## Crystals of two elements compared by formation energy and volume per atom

The table lists the formation energy and volume per atom of 12 crystals of two elements. All values were calculated with PBE in SIESTA 5.4.2.

<table>
<tr><th>crystal</th><th>structure</th><th>formation energy (eV/atom)</th><th>volume per atom (Å³)</th></tr>
<tr><td>BN</td><td>wurtzite</td><td>-1.4398</td><td>6.0</td></tr>
<tr><td>SiC</td><td>NiAs type</td><td>0.5370</td><td>8.6</td></tr>
<tr><td>RhO2</td><td>fluorite</td><td>-0.5647</td><td>9.9</td></tr>
<tr><td>Cu7Pd</td><td>Pmm2</td><td>-0.0181</td><td>12.4</td></tr>
<tr><td>Co2Ru</td><td>antifluorite</td><td>0.8560</td><td>14.2</td></tr>
<tr><td>AlMo2</td><td>fluorite</td><td>0.8905</td><td>17.7</td></tr>
<tr><td>Si9C</td><td>Cm</td><td>0.1151</td><td>18.3</td></tr>
<tr><td>Ta3Sb</td><td>Pm-3n</td><td>-0.0545</td><td>18.7</td></tr>
<tr><td>LaIr2</td><td>cubic Laves</td><td>-0.6981</td><td>19.3</td></tr>
<tr><td>CuSn</td><td>NiAs type</td><td>0.0493</td><td>19.5</td></tr>
<tr><td>CdP2</td><td>Pna2_1</td><td>-0.1420</td><td>24.1</td></tr>
<tr><td>AlSb</td><td>Pa-3</td><td>-0.0685</td><td>27.8</td></tr>
</table>

In this table, formation energy and volume per atom show no clear relation. The highest formation energy in the table belongs to AlMo2 (0.8905 eV/atom). The lowest formation energy belongs to BN (-1.4398 eV/atom). Measured volumes are usually slightly smaller than those from PBE. Densities from PBE are therefore slightly low.